**Calculated lattice parameter a and linear thermal expansion coefficient at 300 K for crystals of space group P-43m that contain oxygen**

What you see in the table are the lattice parameter a and linear thermal expansion coefficient at 300 K of 8 crystals of space group P-43m that contain oxygen, calculated with PBEsol using VASP.

```
crystal,a (Å),linear thermal expansion at 300 K (×10⁻⁶/K)
Zn4Te3O,5.692,7.8
Zn4Se3O,5.367,7.5
Zn4S3O,5.159,6.6
Zn4TeO3,4.936,8.4
Zn4SeO3,4.823,6.1
Zn4SO3,4.755,5.3
Mg3ZnO4,4.564,4.9
MgZn3O4,4.559,3.9
```

The lattice parameter a and the linear thermal expansion coefficient at 300 K mostly go up together here. Where the lattice parameter a is larger, the linear thermal expansion coefficient at 300 K is usually larger too. Not every pair fits. For Zn4Se3O the lattice parameter a is 5.367 Å and for Zn4TeO3 it is 4.936 Å, so Zn4Se3O is ahead there. Its linear thermal expansion coefficient at 300 K, however, is smaller: 7.5 ×10⁻⁶/K for Zn4Se3O, 8.4 ×10⁻⁶/K for Zn4TeO3. Going down a group gives a clean trend here: Zn4S3O 6.6 ×10⁻⁶/K, Zn4Se3O 7.5 ×10⁻⁶/K, Zn4Te3O 7.8 ×10⁻⁶/K. The linear thermal expansion coefficient at 300 K goes up each time.